The table below collects the mean nearest-neighbour distance and formation energy for 8 crystals that contain germanium, computed with PBE in VASP.

```
crystal        structure  mean nearest-neighbour distance (Å)  formation energy (eV/atom)
Hf5GeN8              I-4                                1.979                      -1.208
Hf4Ni4Si3Ge        P-43m                                2.503                      -0.785
Pd5Pt3Si4Ge4          Cm                                2.479                      -0.531
GeSn6C5             P31m                                2.244                       0.738
LiFe3Co3Si3Ge        R3m                                2.370                      -0.341
SiGeSn3              R3m                                2.633                       0.094
GePb6C5             P31m                                2.358                       1.300
Pt5IrSiGe2            Pm                                2.449                      -0.374
```

If we look down the formation energy column, GePb6C5 has the highest formation energy, 1.300 eV/atom, while Hf5GeN8 has the lowest formation energy, -1.208 eV/atom. As for formation energy and mean nearest-neighbour distance, I can't see a clear link between them in these numbers. So keep in mind that some of these crystals exist only on paper. Calculations of this kind cannot say whether all of them can be made.